The volume per atom, density and band gap given here for 12 crystals of four elements are results of LDA+U calculations carried out with the unnamed code.

```
crystal    structure  volume per atom (Å³)  density (g/cm³)  band gap (eV)
CsLiMoSe4      F-43m                 43.30             3.02           1.00
ZrSiN2O         P2_1                 15.31             3.54           3.23
KPb2BiO6       I-42m                 14.24             8.84           1.04
TiSiN2O         P2_1                 13.84             2.88           2.79
KLaZr2O6       Fm-3m                 13.65             5.55           2.59
Sr4TiSnO8       C2/m                 13.63             5.61           3.63
KLaHf2O6       Fm-3m                 13.38             7.83           2.74
KZr2BiO6       I-42m                 13.24             6.60           2.45
SrCaTi2O6     P4/mmm                 11.33             4.68           2.34
KGe2BiO6       I-42m                 10.62             7.65           1.36
La2MgSiO6        R-3                 10.62             6.66           3.95
TaVAl2O8         I-4                  9.16             6.25           2.14
```

Among the crystals listed, the band gap is largest for La2MgSiO6 at 3.95 eV and smallest for CsLiMoSe4 at 1.00 eV. Sorting by the density does not bring the band gap into any recognisable order. The density of KZr2BiO6 (6.60 g/cm³) is close to that of La2MgSiO6 (6.66 g/cm³), while the band gap differs markedly: 2.45 eV against 3.95 eV.